# Data on lattice parameter c and density for crystals of space group P4mm that contain fluorine

The table below holds the lattice parameter c and density of 6 crystals of space group P4mm that contain fluorine, obtained from PBE calculations performed in the unnamed plane-wave code.

```
crystal        c (Å)  density (g/cm³)
La2AsClF2     6.9919             5.69
La2SbClF2     7.1116             5.79
La2SbBrF2     7.2988             6.15
Ba2Cd2BiAsF2  9.8609             6.61
La2BiClF2     7.1515             6.68
Pb2BrClF2     7.7887             7.00
```

A higher density mostly goes with a larger lattice parameter c. La2BiClF2 departs from this trend: its density of 6.68 g/cm³ exceeds the 6.15 g/cm³ of La2SbBrF2, yet its lattice parameter c of 7.1515 Å is smaller than the 7.2988 Å of La2SbBrF2.

Along the series La2AsClF2 6.9919 Å, La2SbClF2 7.1116 Å, La2BiClF2 7.1515 Å, where one element moves down its group, the lattice parameter c rises at each step. With 9.8609 Å, Ba2Cd2BiAsF2 shows the largest lattice parameter c. La2AsClF2 shows the smallest, with 6.9919 Å.